This table holds mean nearest-neighbour distance, transverse speed of sound and longitudinal speed of sound of 15 crystals that contain cadmium. Each value is an LDA result from CP2K.

| crystal | mean nearest-neighbour distance (Å) | transverse speed of sound (km/s) | longitudinal speed of sound (km/s) |
|---|---|---|---|
| Cd4TeSe2S (Pmmm) | 2.75 | 2.18 | 4.09 |
| Cd3HgS4 (P-43m) | 2.51 | 1.77 | 3.95 |
| Cd3HgTe4 (P-43m) | 2.79 | 1.53 | 3.18 |
| Cs2CdSeSO6 (R3m) | 1.96 | 2.07 | 3.95 |
| Cd5Se2S3 (I-4m2) | 2.55 | 1.82 | 3.99 |
| CdSnTeSe (P4mm) | 2.84 | 1.64 | 3.30 |
| CsCdCl3 (cubic perovskite) | 2.79 | 2.09 | 3.94 |
| Zn2CdSeS2 (I-4m2) | 2.37 | 2.36 | 4.71 |
| CaCd3 (Cu3Au type) | 3.18 | 1.74 | 3.42 |
| CdCl2 (Pnnm) | 2.59 | 1.77 | 3.81 |
| Cd2HgTe3 (P3m1) | 2.79 | 1.48 | 3.12 |
| MgZn2Cd3Te6 (P31m) | 2.69 | 1.74 | 3.51 |
| Sc2ZnCd (Heusler) | 2.91 | 2.60 | 4.88 |
| CdSnSb2 (I-42d) | 2.78 | 1.88 | 3.54 |
| ZnCdTeSe (Pmm2) | 2.54 | 1.88 | 3.78 |

The table shows a tendency: a higher longitudinal speed of sound goes mostly with a higher transverse speed of sound. Cd3HgS4 and CdSnSb2 go against this. Cd3HgS4 has the higher longitudinal speed of sound (3.95 km/s against 3.54 km/s), yet its transverse speed of sound is lower: 1.77 km/s against 1.88 km/s. Averaged over the 3 crystals that contain mercury, the transverse speed of sound comes to 1.59 km/s. Over the others it comes to 1.98 km/s.